Maximum shift of a host atom and outward shift of the neighbours across point defects in crystals that contain zirconium

Here we collect 11 point defects in crystals that contain zirconium. For each, the maximum shift of a host atom and outward shift of the neighbours were calculated with EAM, using LAMMPS.

```
crystal  crystal structure                                              defect  max. shift of a host atom (Å)  mean outward shift of neighbours (Å)
Zr2Ta3                R-3m         Ta vacancy (14-fold site), cell of 34 atoms                            1.5                                -0.142
ZrAl3               I4/mmm                        Zr vacancy, cell of 35 atoms                            0.7                                -0.125
ZrNi3             P6_3/mmc                        Zr vacancy, cell of 23 atoms                            0.2                                -0.111
Zr4CoAu               I422                 Co-on-Au antisite, cell of 24 atoms                            0.1                                -0.094
ZrCo2          cubic Laves                 Co-on-Zr antisite, cell of 24 atoms                            0.1                                -0.035
ZrFe2          cubic Laves                 Fe-on-Zr antisite, cell of 24 atoms                            0.1                                -0.026
ZrTi2               P6/mmm                 Ti-on-Zr antisite, cell of 36 atoms                            0.0                                -0.015
ZrAl2             P6_3/mmc                 Al-on-Zr antisite, cell of 36 atoms                            0.0                                -0.004
ZrNi5                F-43m  Zr-on-Ni antisite (16-fold site), cell of 24 atoms                            0.1                                 0.036
ZrW2           cubic Laves                  Zr-on-W antisite, cell of 24 atoms                            0.0                                 0.039
ZrCu4Ag              F-43m                 Zr-on-Cu antisite, cell of 24 atoms                            0.1                                 0.090
```

The largest outward shift of the neighbours in the table belongs to the Zr-on-Cu antisite in ZrCu4Ag (0.090 Å). The smallest outward shift of the neighbours belongs to the Ta vacancy in Zr2Ta3 (-0.142 Å). Crystals with a larger outward shift of the neighbours mostly have a smaller maximum shift of a host atom, although this is a tendency rather than a strict rule. Compare the Zr-on-Cu antisite in ZrCu4Ag with the Ti-on-Zr antisite in ZrTi2. Although the outward shift of the neighbours of the Zr-on-Cu antisite in ZrCu4Ag (0.090 Å) is larger than that of the Ti-on-Zr antisite in ZrTi2 (-0.015 Å), the maximum shift of a host atom of the Zr-on-Cu antisite in ZrCu4Ag (0.1 Å) is larger than that of the Ti-on-Zr antisite in ZrTi2 (0.0 Å).